Computed data for crystals of two elements: longitudinal speed of sound and mean nearest-neighbour distance

The table lists the calculated longitudinal speed of sound and mean nearest-neighbour distance of 10 crystals of two elements, obtained with SevenNet-0 in SevenNet.

| crystal | structure | longitudinal speed of sound (km/s) | mean nearest-neighbour distance (Å) |
|---|---|---|---|
| YBi2 | Cmce | 2.794 | 3.20 |
| MnPd | P4/mmm | 4.300 | 2.71 |
| NiRh3 | Cu3Au type | 5.743 | 2.68 |
| Co5Cu3 | R-3m | 5.044 | 2.50 |
| FeNi3 | Cu3Au type | 5.323 | 2.50 |
| GaAs | wurtzite | 4.318 | 2.49 |
| Co13Rh3 | Cmm2 | 5.456 | 2.47 |
| AlP | zinc blende | 7.415 | 2.38 |
| HfC | rock salt | 6.041 | 2.33 |
| ScN | rock salt | 8.560 | 2.26 |

Among these crystals, YBi2 has the largest mean nearest-neighbour distance, at 3.20 Å, and ScN the smallest mean nearest-neighbour distance, at 2.26 Å. In general, the mean nearest-neighbour distance is smaller for crystals whose longitudinal speed of sound is higher. One exception is NiRh3, whose longitudinal speed of sound (5.743 km/s) is higher than that of GaAs (4.318 km/s) while its mean nearest-neighbour distance (2.68 Å) is larger than that of GaAs (2.49 Å).